### Calculated band gaps for crystals that contain oxygen

For 8 crystals that contain oxygen, the band gaps were calculated with WC using Quantum ESPRESSO, and the results are given below. All structures used here had first been relaxed with PBE. The mean atomic mass was not calculated with the method above. It follows from the chemical formula. Calculations of this kind cannot tell whether every crystal in this list can actually be made. Some are known only on paper.

| crystal | structure | band gap (eV) | mean atomic mass (u) |
|---|---|---|---|
| V2Au4O7 | P-3m1 | 0.00 | 77.06 |
| TaW3O8 | P2/m | 0.00 | 71.71 |
| MnFe5O8 | F-43m | 0.00 | 33.01 |
| BaSrMn2O6 | P6_3/mmc | 0.45 | 43.08 |
| WO3 | P4/nmm | 0.55 | 57.96 |
| ZrHfPb2O6 | P4/mmm | 2.25 | 78.01 |
| BiAsO4 | I4_1/a | 2.68 | 57.98 |
| Li6IClO2 | P4/mmm | 4.24 | 23.60 |

V2Au4O7 and ZrHfPb2O6 have nearly the same mean atomic mass (77.06 u and 78.01 u) but clearly different band gaps (0.00 eV and 2.25 eV). No clear connection between the mean atomic mass and the band gap can be seen in this table.